The maximum shift of a host atom and maximum gap near the Fermi level of 7 point defects in crystals that contain tungsten were calculated with GFN1-xTB in tblite, and the results are collected in the following table.

| crystal | crystal structure | defect | max. shift of a host atom (Å) | max. gap near the Fermi level (eV) |
|---|---|---|---|---|
| W3MoS8 | Imm2 | S vacancy (site 1 of 4), cell of 23 atoms | 0.1 | 0.280 |
| WSeS | P-6m2 | S interstitial, cell of 25 atoms | 1.5 | 0.584 |
| W3MoSe4S4 | Cm | Se interstitial, cell of 25 atoms | 1.6 | 0.756 |
| WSe2 | P6_3/mmc | F interstitial, +2.4% biaxial strain in the (0001) plane, cell of 25 atoms | 1.0 | 0.871 |
| WMoSe2S2 | P3m1 | Mo-on-W antisite, cell of 24 atoms | 0.0 | 1.163 |
| W2Mo2SeS7 | Pm | W-on-Mo antisite (next to 6 S), cell of 24 atoms | 0.0 | 1.429 |
| W2SeS3 | Pmm2 | S-on-Se antisite, cell of 24 atoms | 0.0 | 1.632 |

A larger maximum shift of a host atom is, for most entries, accompanied by a smaller maximum gap near the Fermi level. The trend does not hold for the Se interstitial in W3MoSe4S4 and the S vacancy in W3MoS8. Although the maximum shift of a host atom of the Se interstitial in W3MoSe4S4, 1.6 Å, is larger than that of the S vacancy in W3MoS8, 0.1 Å, the maximum gap near the Fermi level of the Se interstitial in W3MoSe4S4 (0.756 eV) is larger than that of the S vacancy in W3MoS8 (0.280 eV).